Table of mean nearest-neighbour distance, degree of spin polarisation near the Fermi level and density for crystals that contain oxygen

For 6 crystals that contain oxygen, the table gives the mean nearest-neighbour distance, degree of spin polarisation near the Fermi level and density as calculated with rSCAN in VASP 6.6.1. The mean atomic mass does not come from the calculations. It follows from the formula.

| crystal | mean nearest-neighbour distance (Å) | degree of spin polarisation (%) | mean atomic mass (u) | density (g/cm³) |
|---|---|---|---|---|
| CoO (rock salt) | 2.10 | 99.52 | 37.47 | 6.714 |
| BaSrRu2O6 (Imm2) | 2.11 | 84.67 | 52.31 | 6.919 |
| TiSbO3 (P4mm) | 1.97 | 78.68 | 43.52 | 5.495 |
| SrCoO3 (cubic perovskite) | 2.05 | 70.15 | 38.91 | 5.925 |
| BaZrFe2O6 (P4/mmm) | 2.05 | 62.69 | 43.62 | 6.412 |
| LiCoO2 (P4/mmm) | 1.88 | 25.69 | 24.47 | 5.037 |

Of all entries, CoO shows the highest degree of spin polarisation near the Fermi level (99.52 %), while LiCoO2 shows the lowest degree of spin polarisation near the Fermi level (25.69 %). Crystals with a higher degree of spin polarisation near the Fermi level mostly have a larger mean nearest-neighbour distance as well. The tendency fails for TiSbO3 against BaZrFe2O6: the degree of spin polarisation near the Fermi level of TiSbO3 is higher (78.68 % versus 62.69 %), and still its mean nearest-neighbour distance is smaller (1.97 Å versus 2.05 Å).